## A table of minimum direct gap and electron affinity for films that contain hafnium

In this example we computed the minimum direct gap and electron affinity of 17 films that contain hafnium. Every calculation used PBEsol and was run in GPAW 26.7.0.

```
crystal            crystal structure                     film  minimum direct gap (eV)  electron affinity (eV)
BaLa2HfO6(001)                     –   9 Å, La at the surface                    3.179                    1.02
Cs2HfS3(010)                  P2_1/m                    7.7 Å                    2.562                    1.86
BaSrHf2O6(100)                 I-42m                    8.7 Å                    3.673                    2.32
ZrHfO4(010)                   P2_1/m                    7.1 Å                    3.538                    2.37
Hf2Ti3O10(001)                     –   7 Å, Hf at the surface                    1.957                    2.78
HfC(110)                 zinc blende                    3.5 Å                    0.737                    3.21
HfO2(001)                       Pbca                   15.1 Å                    3.371                    3.96
Hf2Ti2SeO7(100)                    –   8 Å, Se at the surface                    2.590                    4.42
HfMoO5(100)                   Pmn2_1                    5.7 Å                    2.211                    4.76
Hf2SeO3(100)                       –  10 Å, Se at the surface                    0.728                    4.91
Hf3S2O4(001)                       –    8 Å, S at the surface                    2.030                    5.07
Hf5S2O8(100)                       –   12 Å, S at the surface                    1.491                    5.07
Hf3Sn3S10O2(110)                   –    8 Å, O at the surface                    0.780                    5.13
HfTiSe4(110)                I4_1/amd                   12.5 Å                    0.797                    5.15
HfSnS4(100)                     P2_1                    6.2 Å                    1.495                    5.16
Hf3Sn3Te2S10(110)                  –   8 Å, Te at the surface                    0.309                    5.31
ZrHfSe4(100)                   I-4m2                   10.5 Å                    0.741                    5.31
```

Looking down the minimum direct gap column, we found the largest value for BaSrHf2O6(100) (3.673 eV) and the smallest for Hf3Sn3Te2S10(110) (0.309 eV). When we sorted the crystals by minimum direct gap, the electron affinity mostly went the other way: where the minimum direct gap was larger, the electron affinity was usually smaller. Not all crystals followed this. Compared with HfC(110), Hf3S2O4(001) had a larger minimum direct gap, 2.030 eV against 0.737 eV, and still a larger electron affinity, 5.07 eV against 3.21 eV.